The table below lists the effective electron mass and effective hole mass of 18 crystals of space group P3m1 that contain nitrogen. All values were calculated with LDA in CP2K. The atomic positions and cell shapes were taken from earlier relaxations carried out with PBEsol.

\begin{tabular}{lrr}
\hline
crystal & electron mass (mₑ) & hole mass (mₑ) \\
\hline
Al2GaN3 & 0.30 & 0.70 \\
B8P7N & 0.54 & 0.38 \\
Sc2GaN3 & 0.32 & 3.41 \\
YScGaN3 & 0.35 & 0.62 \\
YAl2Ga3N6 & 0.25 & 0.84 \\
YGa4BN6 & 0.23 & 1.14 \\
ScGaN2 & 0.27 & 0.70 \\
ScAl2In3N6 & 0.18 & 0.56 \\
YAl3Ga2N6 & 0.26 & 0.88 \\
ScGa4BN6 & 0.25 & 0.71 \\
GaAlN2 & 0.25 & 0.67 \\
ScAlGaN3 & 0.46 & 0.69 \\
Ga2InN3 & 0.09 & 0.31 \\
ZnSiN2 & 0.31 & 0.74 \\
YSc2In3N6 & 0.47 & 0.40 \\
Al2GaBN4 & 0.42 & 0.71 \\
Y2GaN3 & 0.28 & 2.23 \\
AlGa4BN6 & 0.28 & 0.56 \\
\hline
\end{tabular}

Among the crystals in the table, B8P7N has the largest effective electron mass, at 0.54 mₑ, and Ga2InN3 has the smallest effective electron mass, at 0.09 mₑ. Within this table, the effective hole mass and the effective electron mass show no clear relation to each other.